All values in the following table come from optB86b-vdW calculations in VASP 6.6.1 and give the formation energy, density and volume per atom of 9 crystals that contain tungsten.

<table>
<tr><th>crystal</th><th>structure</th><th>formation energy (eV/atom)</th><th>density (g/cm³)</th><th>volume per atom (Å³)</th></tr>
<tr><td>RbWN2F</td><td>P4/mmm</td><td>-0.91</td><td>7.637</td><td>13.75</td></tr>
<tr><td>WMo2C3</td><td>R32</td><td>-0.23</td><td>10.970</td><td>10.39</td></tr>
<tr><td>Al3Ga3WO12</td><td>R3</td><td>-2.50</td><td>6.015</td><td>9.68</td></tr>
<tr><td>WMoP2I2</td><td>Pmc2_1</td><td>-0.08</td><td>7.447</td><td>22.13</td></tr>
<tr><td>WMoS4</td><td>P-3m1</td><td>-1.02</td><td>6.299</td><td>17.93</td></tr>
<tr><td>W2SiGeO8</td><td>Cmm2</td><td>-2.07</td><td>8.240</td><td>10.02</td></tr>
<tr><td>Al5RhW2</td><td>P4/mmm</td><td>-0.11</td><td>8.421</td><td>14.93</td></tr>
<tr><td>ZrVW</td><td>Imma</td><td>-0.09</td><td>10.438</td><td>17.29</td></tr>
<tr><td>Ta2W3C5</td><td>P-6m2</td><td>-0.26</td><td>14.888</td><td>10.86</td></tr>
</table>

On the whole, the formation energy follows the volume per atom: where the volume per atom is larger, the formation energy tends to be higher too. WMoS4 and WMo2C3 break the pattern: WMoS4 has the larger volume per atom of the two (17.93 Å³ versus 10.39 Å³), and still its formation energy (-1.02 eV/atom) is lower than that of WMo2C3 (-0.23 eV/atom). The formation energy ranges from -2.50 eV/atom for Al3Ga3WO12 up to -0.08 eV/atom for WMoP2I2.